We used Elk 10.4.9 with WC+SOC to calculate the density of states near the Fermi level and Fermi velocity of 17 crystals of two elements. The table shows the values. The structures used here had been relaxed with PBEsol. Mean atomic masses are taken from the formulas, not from the calculations.

```
crystal               DOS within 0.2 eV of the Fermi level (states/eV per atom)  mean Fermi velocity (×10⁵ m/s)  mean atomic mass (u)
CoNi (P4/mmm)                                                              1.12                            3.03                  58.8
GaPt3 (Cu3Au type)                                                         0.58                            3.45                 163.7
InPt3 (Cu3Au type)                                                         0.69                            3.48                 175.0
ZnPt3 (Cu3Au type)                                                         0.90                            3.68                 162.7
NiRu (P4/mmm)                                                              1.31                            3.80                  79.9
MnTe (rock salt)                                                           0.77                            5.08                  91.3
RhTe (NiAs type)                                                           0.62                            5.51                 115.3
AlRu (CsCl type)                                                           0.76                            5.63                  64.0
LaTe (rock salt)                                                           0.69                            6.30                 133.3
RhTe (zinc blende)                                                         0.88                            6.48                 115.3
RhTe (rock salt)                                                           0.74                            6.97                 115.3
TaC (rock salt)                                                            0.32                            9.42                  96.5
AlTe (rock salt)                                                           0.44                            9.95                  77.3
Al2Pd (antifluorite)                                                       0.38                           10.50                  53.5
LiZn (CsCl type)                                                           0.31                           10.57                  36.2
In2Au (antifluorite)                                                       0.35                           10.98                 142.2
Al2Cu (antifluorite)                                                       0.28                           11.28                  39.2
```

Al2Cu has the highest Fermi velocity, at 11.28 ×10⁵ m/s, and CoNi the lowest, at 3.03 ×10⁵ m/s. The density of states near the Fermi level tends to fall as the Fermi velocity rises. For RhTe (zinc blende) and GaPt3 the order is not as expected. RhTe (zinc blende) has a higher Fermi velocity (6.48 ×10⁵ m/s against 3.45 ×10⁵ m/s) and a higher density of states near the Fermi level (0.88 states/eV per atom against 0.58 states/eV per atom). For the 3 crystals that contain platinum, the mean Fermi velocity is 3.54 ×10⁵ m/s, against 7.54 ×10⁵ m/s for the rest.